For 8 crystals of two elements, the volume per atom and density were computed with MACE-MPA-0, using MACE 0.3.16. The results are given in the table. No calculation was needed for the mean atomic mass, since it follows from the formula.

| crystal | volume per atom (Å³) | density (g/cm³) | mean atomic mass (u) |
|---|---|---|---|
| Ge3Sn (P2_1/m) | 26.386 | 5.3 | 84.1 |
| SrSi2 (I4_1/amd) | 22.693 | 3.5 | 47.9 |
| Ta2Sn (P6_3/mmc) | 18.994 | 14.0 | 160.2 |
| NbGe2 (Fddd) | 16.398 | 8.0 | 79.4 |
| TaS (NiAs type) | 15.479 | 11.4 | 106.5 |
| VW (R-3m) | 14.892 | 13.1 | 117.4 |
| Co3S4 (Fd-3m) | 14.289 | 5.1 | 43.6 |
| RhRu (P-3m1) | 13.954 | 12.1 | 102.0 |

Looking at the density column, the largest value is 14.0 g/cm³ for Ta2Sn and the smallest is 3.5 g/cm³ for SrSi2. The mean atomic mass and the density tend to go together in this table: a higher mean atomic mass usually comes with a higher density. Compare Ge3Sn with NbGe2. Although Ge3Sn has the higher mean atomic mass (84.1 u versus 79.4 u), its density of 5.3 g/cm³ is lower than the 8.0 g/cm³ of NbGe2. Even though its atoms are heavier, Ge3Sn ends up less dense than NbGe2. The reason is that each atom in Ge3Sn takes up more room, 26.386 Å³ compared with 16.398 Å³.